**Crystals of three elements compared by effective electron mass and band gap**

Below are 8 crystals of three elements. For each, effective electron mass and band gap were computed with PBE+D3(BJ) in ABINIT 10.8.3. The structures were relaxed beforehand with PBEsol.

```
crystal           electron mass (mₑ)  band gap (eV)
Cd4TeS3 (P-43m)                0.095            0.7
MgCd2Te3 (I-4m2)               0.107            1.3
MgCd2Se3 (I-4m2)               0.115            1.2
MgGeN2 (P3m1)                  0.130            0.3
Al2GaN3 (P3m1)                 0.249            3.0
SnSiO4 (P6_3)                  0.588            3.1
LaClO (P4/nmm)                 0.757            4.0
LaIO (P4/nmm)                  0.785            3.3
```

Crystals with a larger band gap tend to have a larger effective electron mass. Compare MgCd2Te3 with MgGeN2. The band gap is 1.3 eV for MgCd2Te3 and 0.3 eV for MgGeN2. The effective electron mass is 0.107 mₑ and 0.130 mₑ. So MgCd2Te3 has the larger band gap and yet the smaller effective electron mass.